Here we turn to 8 point defects in crystals that contain gallium. Their outward shift of the neighbours and gap between filled and empty levels, as calculated with r2SCAN in the unnamed plane-wave code, are listed in the table that follows.

| crystal | crystal structure | defect | mean outward shift of neighbours (Å) | gap between filled and empty levels (eV) |
|---|---|---|---|---|
| ZnAlGaSe4 | I-4 | Ga-on-Al antisite, cell of 35 atoms | 0.02 | 2.421 |
| Ga2SeS2 | I4_1md | S vacancy, cell of 39 atoms | 0.06 | 2.286 |
| GaInO3 | Cm | Ga-on-In antisite (6-fold site), cell of 30 atoms | -0.03 | 1.925 |
| ScGaN2 | R-3m | N-on-Ga antisite, cell of 28 atoms | 0.11 | 1.415 |
| Al2Ga2SbAs3 | Amm2 | As-on-Sb antisite, cell of 48 atoms | -0.14 | 0.828 |
| Al2Ga3Sb4As | Imm2 | Ga-on-Al antisite (next to 2 As and 2 Sb), cell of 50 atoms | 0.00 | 0.653 |
| Ga7Sb4As3 | Cm | Ga vacancy (site 4 of 7), cell of 27 atoms | -0.27 | 0.000 |
| GaIn3Sb4 | I-42m | In vacancy (site 2 of 2), cell of 39 atoms | -0.38 | 0.000 |

The table suggests that the gap between filled and empty levels generally follows the outward shift of the neighbours: crystals whose outward shift of the neighbours is larger mostly have a gap between filled and empty levels that is larger too. Looking closely, the N-on-Ga antisite in ScGaN2 and the Ga-on-Al antisite in ZnAlGaSe4 do not fit the pattern. The outward shift of the neighbours is 0.11 Å for the N-on-Ga antisite in ScGaN2 and 0.02 Å for the Ga-on-Al antisite in ZnAlGaSe4, while the gap between filled and empty levels is 1.415 eV for the N-on-Ga antisite in ScGaN2 and 2.421 eV for the Ga-on-Al antisite in ZnAlGaSe4, so the gap between filled and empty levels of the N-on-Ga antisite in ScGaN2 is smaller.

The outward shift of the neighbours is largest for the N-on-Ga antisite in ScGaN2, where it reaches 0.11 Å, and smallest for the In vacancy in GaIn3Sb4, where it comes to -0.38 Å. Splitting the table into the 4 crystals that contain antimony and those that do not, we find mean values of the outward shift of the neighbours of -0.20 Å and 0.04 Å respectively.